# Point defects in crystals that contain germanium: density of states near the Fermi level, substitution energy and change in volume per atom

The table below lists the density of states near the Fermi level, substitution energy and change in volume per atom of 13 point defects in crystals that contain germanium, calculated with PBEsol in the unnamed code.

```
crystal      crystal structure                      defect  DOS within 0.4 eV of the Fermi level (states/eV per atom)  substitution energy (eV)  change in volume (%)
SiGe4Sn5                   R3m  In-doped, cell of 30 atoms                                                        0.1                       0.2                −0.440
Ge3Sn2                      Cm  In-doped, cell of 30 atoms                                                        0.1                       0.4                 1.250
WSiGe                     C2/m  Sb-doped, cell of 36 atoms                                                        0.2                       1.5                 1.472
Li4MgHg2Ge                 R3m  Pb-doped, cell of 32 atoms                                                        0.2                       0.4                 1.567
Si2GeC                    P3m1  Sb-doped, cell of 36 atoms                                                        0.3                       1.6                 1.647
Cu2GeSe2S                 Imm2  Sb-doped, cell of 30 atoms                                                        0.3                       0.4                 1.371
Pt2SiGe                 P2_1/m  Bi-doped, cell of 32 atoms                                                        0.3                       2.2                 3.193
Ni2Pt2SiGe3                 Pm  Pb-doped, cell of 32 atoms                                                        0.4                       4.3                 3.620
TiWSiGe                   Pmm2  Nb-doped, cell of 32 atoms                                                        0.5                      −0.7                 0.669
MnPdGe                   P-62m  Fe-doped, cell of 27 atoms                                                        0.5                       0.3                −0.473
Ti6Ni16Ge7               Fm-3m  Hf-doped, cell of 29 atoms                                                        0.7                      −0.4                 0.986
Sc5Ge3                P6_3/mcm  Ti-doped, cell of 32 atoms                                                        0.7                       0.4                −1.178
V3Ge                     Pm-3n  Ga-doped, cell of 32 atoms                                                        1.3                       0.8                 0.172
```

The largest change in volume per atom belongs to Pb-doped Ni2Pt2SiGe3, at 3.620 %. The smallest belongs to Ti-doped Sc5Ge3, at −1.178 %. As a rule, the change in volume per atom tends to be larger where the substitution energy is higher. Against the tendency, the change in volume per atom of Ti-doped Sc5Ge3 is smaller than that of Hf-doped Ti6Ni16Ge7 (−1.178 % against 0.986 %), even though Ti-doped Sc5Ge3 has the higher substitution energy (0.4 eV against −0.4 eV).